Electron affinity, band gap and ionisation energy for films that contain gallium

The following values are calculated, not measured: electron affinity, band gap and ionisation energy for 13 films that contain gallium, obtained with PBE in CP2K. These values refer to structures relaxed beforehand with PBEsol.

| crystal | crystal structure | film | electron affinity (eV) | band gap (eV) | ionisation energy (eV) |
|---|---|---|---|---|---|
| GaF3(10-10) | R-3c | 4.3 Å | 5.57 | 4.345 | 9.92 |
| GaHO2(010) | Pnma | 7.4 Å | 4.14 | 2.576 | 6.71 |
| GaBSO2(010) | Ima2 | 13.5 Å | 5.05 | 1.169 | 6.22 |
| GaN(110) | zinc blende | 8.0 Å | 4.21 | 1.546 | 5.75 |
| GaIn2As3(100) | Imm2 | 4.2 Å | 3.58 | 1.539 | 5.12 |
| Al2Ga3Sb5(11-20) | R3m | 4.3 Å | 3.81 | 1.165 | 4.98 |
| AlGa4As5(100) | I-4 | 9.0 Å | 4.05 | 0.824 | 4.87 |
| Al4GaSb5(100) | Imm2 | 8.7 Å | 4.06 | 0.681 | 4.74 |
| Ga2In3Sb5(100) | C2 | 15.1 Å | 4.15 | 0.573 | 4.72 |
| AlGaCu2O4(001) | Pnnm | 4.4 Å | 3.83 | 0.787 | 4.62 |
| Ga3Sb2As(100) | I-4m2 | 10.6 Å | 4.06 | 0.426 | 4.49 |
| Sc2AlGa3N6(10-10) | P31m | 9.9 Å | 2.13 | 2.050 | 4.18 |
| Sr3GaN3(0001) | P6_3/m | 13.4 Å | 2.67 | 0.716 | 3.39 |

The largest electron affinity in the table belongs to GaF3(10-10) (5.57 eV), and the smallest to Sc2AlGa3N6(10-10) (2.13 eV). The ionisation energy and the electron affinity broadly rise together. Crystals with a higher ionisation energy mostly also have a larger electron affinity. One departure from the trend: GaIn2As3(100) has a higher ionisation energy than Ga3Sb2As(100) (5.12 eV versus 4.49 eV), while its electron affinity is smaller (3.58 eV versus 4.06 eV). A comparison of Al2Ga3Sb5(11-20) with Ga2In3Sb5(100) also runs against the trend. With 4.98 eV against 4.72 eV, Al2Ga3Sb5(11-20) has the higher ionisation energy, but its electron affinity of 3.81 eV is smaller than that of Ga2In3Sb5(100), which is 4.15 eV. For the 3 crystals that contain nitrogen, the electron affinity averages 3.00 eV. The remaining crystals average 4.23 eV.